Ionisation energy and electron affinity of films that contain sulfur

The ionisation energy and electron affinity of 7 films that contain sulfur were calculated with r2SCAN in VASP, and the results are collected in the following table. All values refer to crystal structures that had been relaxed with LDA in an earlier step.

```json
[
  {"crystal": "ZrSnS4(110)", "crystal structure": "Imma", "film": "7.6 Å", "ionisation energy (eV)": 6.4, "electron affinity (eV)": 5.121},
  {"crystal": "CuAsS(100)", "crystal structure": "Pnma", "film": "16.8 Å", "ionisation energy (eV)": 4.3, "electron affinity (eV)": 4.183},
  {"crystal": "Sn2Pb3S5(001)", "crystal structure": "–", "film": "15 Å, Sn at the surface", "ionisation energy (eV)": 4.6, "electron affinity (eV)": 3.862},
  {"crystal": "PbS(001)", "crystal structure": "–", "film": "15 Å, Pb at the surface", "ionisation energy (eV)": 4.2, "electron affinity (eV)": 3.319},
  {"crystal": "Mg2SeS(11-20)", "crystal structure": "R3m", "film": "10.1 Å", "ionisation energy (eV)": 6.5, "electron affinity (eV)": 2.848},
  {"crystal": "SrS(001)", "crystal structure": "rock salt", "film": "11.8 Å", "ionisation energy (eV)": 4.7, "electron affinity (eV)": 1.888},
  {"crystal": "Na2S(110)", "crystal structure": "antifluorite", "film": "20.3 Å", "ionisation energy (eV)": 4.8, "electron affinity (eV)": 1.845}
]
```

No crystal in the table exceeds the ionisation energy of Mg2SeS(11-20) (6.5 eV), and none falls below that of PbS(001) (4.2 eV). A comparison of the electron affinity and ionisation energy columns reveals no consistent trend.